Here we report calculated formation energy and density of states near the Fermi level for 16 crystals of space group I4mm. All values come from PBEsol calculations run in GPAW.

| crystal | formation energy (eV/atom) | DOS within 0.2 eV of the Fermi level (states/eV per atom) |
|---|---|---|
| VWO5 | −2.09 | 0.31 |
| CoNiIrSi6 | −0.53 | 0.28 |
| HfMoGe | −0.34 | 0.44 |
| ZrIrSi3 | −0.59 | 0.40 |
| TaCrN2 | −0.60 | 0.62 |
| CaFe2AsP | −0.76 | 0.46 |
| BaCaIrO4 | −1.96 | 0.56 |
| TiTaVC3 | −0.68 | 0.44 |
| ScIrSi3 | −0.67 | 0.32 |
| MoSiGe | −0.40 | 0.13 |
| LuNiPtSi2 | −0.83 | 0.42 |
| TiNbSn2O6 | −2.17 | 0.23 |
| Cu2Au2BiSb | −0.01 | 0.41 |
| BaNi2BiAs | −0.48 | 0.72 |
| BaAl3Cu | −0.22 | 0.47 |
| BaIn2AgRh | −0.31 | 0.61 |

Comparing the density of states near the Fermi level with the formation energy, no clear trend emerges across these crystals. At the top end of the formation energy values sits Cu2Au2BiSb with −0.01 eV/atom. At the bottom end is TiNbSn2O6 with −2.17 eV/atom.